For 10 films that contain aluminium I calculated the minimum direct gap and ionisation energy with r2SCAN+rVV10, using VASP. The results are in the table below. The crystal structures were relaxed with PBE before these calculations.

| crystal | crystal structure | film | minimum direct gap (eV) | ionisation energy (eV) |
|---|---|---|---|---|
| Al2O3(100) | C2/m | 17.4 Å | 5.13 | 7.21 |
| AlIn3P4(010) | Cm | 4.1 Å | 2.34 | 5.81 |
| InAlSb2(11-20) | R3m | 11.4 Å | 0.95 | 4.94 |
| Al4InAs2P3(11-20) | R3m | 4.0 Å | 2.49 | 6.02 |
| AlHO2(110) | Pnma | 6.9 Å | 4.03 | 6.24 |
| AlNO4(100) | I-4 | 9.2 Å | 3.21 | 7.72 |
| Al4SbAsP2(010) | Cm | 10.1 Å | 1.14 | 5.49 |
| AlGa2N3(11-20) | P3m1 | 9.5 Å | 2.15 | 5.95 |
| Al3GaSb3As(11-20) | R3m | 8.6 Å | 1.43 | 5.13 |
| AlAs(110) | zinc blende | 10.1 Å | 1.58 | 5.64 |

The highest ionisation energy in the table belongs to AlNO4(100) (7.72 eV), the lowest to InAlSb2(11-20) (4.94 eV). Sorting by minimum direct gap puts the crystals roughly, but not exactly, in order of rising ionisation energy. One case against the trend: for Al2O3(100) the minimum direct gap is 5.13 eV and the ionisation energy is 7.21 eV, for AlNO4(100) the minimum direct gap is 3.21 eV and the ionisation energy is 7.72 eV. The larger minimum direct gap here comes with the lower ionisation energy. Of the entries, 3 contain oxygen. Their mean ionisation energy is 7.06 eV, while the other crystals come to 5.57 eV.